Band gap, electron affinity, surface energy and ionisation energy of films with (11-20) faces that contain phosphorus

The table below lists the band gap, electron affinity, surface energy and ionisation energy of 7 films with (11-20) faces that contain phosphorus. I calculate all values with PBEsol in VASP.

```
crystal           crystal structure    film  band gap (eV)  electron affinity (eV)  surface energy (J/m²)  ionisation energy (eV)
AlGa4P2N3(11-20)                R3m   3.4 Å            2.3                   3.437                   0.54                   5.764
Al3In2P5(11-20)                 R3m   4.0 Å            2.0                   3.777                   0.67                   5.771
AlP(11-20)                 wurtzite  15.4 Å            1.8                   3.943                   0.90                   5.708
Sr2PH(11-20)                   P3m1   6.6 Å            1.0                   2.152                   0.65                   3.198
In4AsP2N(11-20)                 R3m   8.1 Å            0.8                   4.450                   0.47                   5.215
ZnSiP2(11-20)                   R3m   7.6 Å            0.5                   4.815                   0.68                   5.326
AlGa4AsP4(11-20)                R3m   5.8 Å            0.3                   5.080                   0.90                   5.379
```

On the whole, the band gap falls as the electron affinity rises: where the electron affinity is larger, the band gap tends to be smaller. Compare Al3In2P5(11-20) with Sr2PH(11-20). The electron affinity is 3.777 eV for Al3In2P5(11-20) and 2.152 eV for Sr2PH(11-20). The band gap is 2.0 eV and 1.0 eV. So Al3In2P5(11-20) has the larger electron affinity and yet the larger band gap.